**Survey of crystals that contain aluminium: band gap, density and volume per atom**

Each of the 14 crystals that contain aluminium in the table has its band gap, density and volume per atom from a calculation with PBE+D3(BJ)-ATM, run in the unnamed plane-wave code.

```
crystal             band gap (eV)  density (g/cm³)  volume per atom (Å³)
AlSb (zinc blende)          1.222             4.24                  29.1
GaAlSb2 (P-4m2)             0.454             4.87                  29.0
AlGaIn2Se6 (P-6m2)          0.000             5.41                  24.6
AlGaIn2AsP3 (Cm)            0.986             4.37                  23.5
Al2In2AsP3 (Cmm2)           1.279             4.00                  23.4
AlAs (wurtzite)             1.709             3.71                  22.8
AlGaIn2S6 (P-6m2)           0.344             4.13                  20.8
AlAu2 (I4/mmm)              0.000            14.27                  16.3
AlPO4 (I-4)                 5.848             2.23                  15.1
Al2GaInN4 (P-6m2)           1.361             5.23                  11.7
AlGaIn2O6 (P-6m2)           1.753             6.13                  11.4
AlN (zinc blende)           3.316             3.25                  10.5
AlN (wurtzite)              4.190             3.26                  10.4
AlN (P6_3/mmc)              3.425             3.49                   9.8
```

The density ranges from 2.23 g/cm³ for AlPO4 to 14.27 g/cm³ for AlAu2. Crystals with a higher density mostly have a smaller band gap. AlGaIn2O6 and AlGaIn2S6 go against the tendency. With 6.13 g/cm³ against 4.13 g/cm³, the density of AlGaIn2O6 is higher, while its band gap, 1.753 eV, is larger than that of AlGaIn2S6, 0.344 eV.

Whether every crystal here can actually be made is not answered by these calculations. Some are known only on paper.